Calculations with MACE-MPA-0+D3(BJ) in MACE supply the maximum shift of a host atom and outward shift of the neighbours of the 12 point defects in crystals that contain tin shown below.

| crystal | crystal structure | defect | max. shift of a host atom (Å) | mean outward shift of neighbours (Å) |
|---|---|---|---|---|
| HfSnO4 | Cmmm | Hf-on-Sn antisite, cell of 24 atoms | 0.01 | 0.001 |
| CsRbSnI6 | F-43m | Rb-on-Cs antisite, cell of 36 atoms | 0.02 | -0.023 |
| TiPtSn | half-Heusler | Pt-on-Sn antisite, cell of 24 atoms | 0.06 | 0.034 |
| GeSnO4 | P-42_1m | Sn vacancy, cell of 23 atoms | 0.07 | 0.046 |
| SnO2 | Cmmm | Sn vacancy (site 2 of 2), −2.4% biaxial strain in the (110) plane, cell of 23 atoms | 0.10 | 0.008 |
| HfPtSnSe6 | P3m1 | Sn-on-Se antisite (site 5 of 6), cell of 36 atoms | 0.14 | 0.019 |
| Zn2SnO4 | spinel | Sn vacancy, cell of 27 atoms | 0.19 | 0.173 |
| Si5SnC6 | P3m1 | C-on-Si antisite (site 4 of 5), cell of 48 atoms | 0.30 | -0.202 |
| Ge3Sn3N8 | R-3m | Sn vacancy, cell of 27 atoms | 0.31 | 0.080 |
| HfSnSeS3 | P3m1 | S vacancy (site 1 of 3), cell of 23 atoms | 0.60 | 0.019 |
| PtSnSe2S2 | Pm | Se vacancy (site 2 of 4), cell of 23 atoms | 0.76 | -0.067 |
| Sn4SeS7 | R3m | Sn vacancy (next to 6 S), cell of 23 atoms | 0.85 | -0.353 |

The maximum shift of a host atom and the outward shift of the neighbours do not appear to be related in any systematic way here. Averaged over the 3 crystals that contain sulfur, the outward shift of the neighbours amounts to -0.134 Å. For the others, the average is 0.015 Å. The outward shift of the neighbours ranges from -0.353 Å for the Sn vacancy in Sn4SeS7 to 0.173 Å for the Sn vacancy in Zn2SnO4.